Mean nearest-neighbour distance and bulk modulus of crystals of the Cu3Au type

Below are mean nearest-neighbour distance and bulk modulus of 8 crystals of the Cu3Au type. All values were calculated in VASP with PBE.

```
crystal	mean nearest-neighbour distance (Å)	bulk modulus (GPa)
YAl3	3.01	76
SrPb3	3.57	35
Al3In	3.01	59
CaAg3	3.11	53
AuSn3	3.28	59
AgPd3	2.82	146
Fe3Sn	2.70	124
PtRu3	2.72	298
```

SrPb3 has the largest mean nearest-neighbour distance (3.57 Å), Fe3Sn the smallest mean nearest-neighbour distance (2.70 Å). On the whole, the mean nearest-neighbour distance is smaller where the bulk modulus is higher. The trend does not hold for AuSn3 and CaAg3. AuSn3 has the higher bulk modulus, 59 GPa against 53 GPa, but its mean nearest-neighbour distance is larger, 3.28 Å against 3.11 Å.